**Computed minimum direct gap and width of the top valence band for crystals with the rock-salt structure**

Below are 8 crystals with the rock-salt structure with their minimum direct gap and width of the top valence band. The values come from calculations with r2SCAN, run in the unnamed code. The mean atomic mass needs no calculation. The formula alone fixes it.

| crystal | mean atomic mass (u) | minimum direct gap (eV) | top valence band width (eV) |
|---|---|---|---|
| LiF | 13.0 | 10.3 | 1.0 |
| LiCl | 21.2 | 7.3 | 1.1 |
| LiI | 66.9 | 5.1 | 1.3 |
| KBr | 59.5 | 5.1 | 0.5 |
| LiH | 4.0 | 3.6 | 5.5 |
| PbTe | 167.4 | 1.1 | 2.8 |
| PbS | 119.6 | 0.7 | 3.5 |
| PbSe | 143.1 | 0.7 | 3.2 |

Of these crystals, 3 contain lead. Their mean minimum direct gap is 0.8 eV, against 6.3 eV for the others. In general, the larger the width of the top valence band, the smaller the minimum direct gap. This does not hold for LiH and PbSe. LiH has the larger width of the top valence band of the two, 5.5 eV against 3.2 eV. Its minimum direct gap of 3.6 eV is larger than the 0.7 eV of PbSe.